The table lists the work function and density of states near the Fermi level of 9 films with (010) faces, calculated with rev-vdW-DF2 in CP2K 2026.2. All structures had been relaxed with PBEsol prior to the calculations.

```
crystal        crystal structure    film  work function (eV)  DOS within 0.2 eV of the Fermi level (states/eV per atom)
PdPtSi2(010)              P2_1/m   5.3 Å                4.89                                                       0.39
Ta3CN2(010)                 Amm2   9.1 Å                4.72                                                       0.47
CuAuSn2(010)                Pnnm   7.3 Å                4.35                                                       0.51
PtTeSe(010)                   Cm   3.9 Å                4.57                                                       0.36
Al3Ni(010)                  C2/m   6.9 Å                4.39                                                       0.48
GaIn3Te4(010)                P-1  20.9 Å                4.23                                                       0.35
WMo2(010)                   Fmmm   4.4 Å                4.67                                                       1.06
Ca2In(010)                  Pnma   5.3 Å                2.85                                                       0.78
HfTaNbC3(010)               Imm2   4.5 Å                3.58                                                       0.38
```

No trend links the work function to the density of states near the Fermi level among the listed crystals. Ta3CN2(010) and WMo2(010) have nearly the same work function (4.72 eV and 4.67 eV) but clearly different density of states near the Fermi level (0.47 states/eV per atom and 1.06 states/eV per atom).